Computed density and volume per atom for a set of crystals of space group P-6m2

The density and volume per atom shown for these 14 crystals of space group P-6m2 are calculated values, obtained with PBE in VASP 6.6.1. One column stands apart: the mean atomic mass follows from the composition, not from the calculations.

```json
[
  {"crystal": "Al", "density (g/cm³)": 2.70, "mean atomic mass (u)": 27, "volume per atom (Å³)": 16.6},
  {"crystal": "Zn3BH3", "density (g/cm³)": 4.53, "mean atomic mass (u)": 30, "volume per atom (Å³)": 11.0},
  {"crystal": "Si3Sb2Te", "density (g/cm³)": 5.93, "mean atomic mass (u)": 76, "volume per atom (Å³)": 21.2},
  {"crystal": "DyBe2F2", "density (g/cm³)": 3.11, "mean atomic mass (u)": 44, "volume per atom (Å³)": 23.3},
  {"crystal": "ZnSi3N", "density (g/cm³)": 3.65, "mean atomic mass (u)": 33, "volume per atom (Å³)": 14.9},
  {"crystal": "K2TaO3", "density (g/cm³)": 4.36, "mean atomic mass (u)": 51, "volume per atom (Å³)": 19.5},
  {"crystal": "ZrSeBr", "density (g/cm³)": 6.25, "mean atomic mass (u)": 83, "volume per atom (Å³)": 22.1},
  {"crystal": "InBiO", "density (g/cm³)": 8.44, "mean atomic mass (u)": 113, "volume per atom (Å³)": 22.3},
  {"crystal": "ZrTeBr", "density (g/cm³)": 6.23, "mean atomic mass (u)": 100, "volume per atom (Å³)": 26.5},
  {"crystal": "PdWSe4", "density (g/cm³)": 6.87, "mean atomic mass (u)": 101, "volume per atom (Å³)": 24.4},
  {"crystal": "ScAsS", "density (g/cm³)": 4.46, "mean atomic mass (u)": 51, "volume per atom (Å³)": 18.8},
  {"crystal": "KSiH", "density (g/cm³)": 1.95, "mean atomic mass (u)": 23, "volume per atom (Å³)": 19.4},
  {"crystal": "MoSi7", "density (g/cm³)": 3.78, "mean atomic mass (u)": 37, "volume per atom (Å³)": 16.1},
  {"crystal": "HfTeSe5", "density (g/cm³)": 6.45, "mean atomic mass (u)": 100, "volume per atom (Å³)": 25.8}
]
```

The largest volume per atom in the table belongs to ZrTeBr, at 26.5 Å³, and the smallest volume per atom to Zn3BH3, at 11.0 Å³. Crystals with a higher mean atomic mass tend to have a larger volume per atom as well. The rule does not hold for every pair. Si3Sb2Te has a higher mean atomic mass than DyBe2F2 (76 u against 44 u), yet a smaller volume per atom (21.2 Å³ against 23.3 Å³). ZnSi3N and KSiH also go against the trend: ZnSi3N has the higher mean atomic mass, 33 u against 23 u, yet its volume per atom is smaller than that of KSiH, 14.9 Å³ against 19.4 Å³. Averaged over the 3 crystals that contain tellurium, the volume per atom comes to 24.5 Å³. For the others it is 18.9 Å³.